# Calculated maximum atomic spin moment and band gap on the k-point mesh of crystals that contain manganese

The table below lists the maximum atomic spin moment and band gap on the k-point mesh of 6 crystals that contain manganese, calculated with r2SCAN in VASP. The structures used here come from an earlier relaxation with PBE+U, a different method. A gap below 0.1 eV counts as zero.

| crystal | structure | max. spin moment of an atom (μB) | gap on the k-point mesh (eV) |
|---|---|---|---|
| CsMnBO3 | P2_13 | 4.54 | 2.77 |
| LiMnBO3 | P-6 | 4.54 | 2.48 |
| Ca2MnGeO5 | Cm | 4.53 | 1.57 |
| MnCrSnO4 | P2_12_12_1 | 4.53 | 0.00 |
| Ca2MnOsO6 | I4/m | 4.07 | 0.00 |
| Li2Mn2CrO7 | P-1 | 2.94 | 0.84 |

In most cases a crystal with a larger band gap on the k-point mesh than another also has a larger maximum atomic spin moment. MnCrSnO4 and Li2Mn2CrO7 break the rule: Li2Mn2CrO7 has a larger band gap on the k-point mesh (0.84 eV against 0.00 eV) and still a smaller maximum atomic spin moment (2.94 μB against 4.53 μB).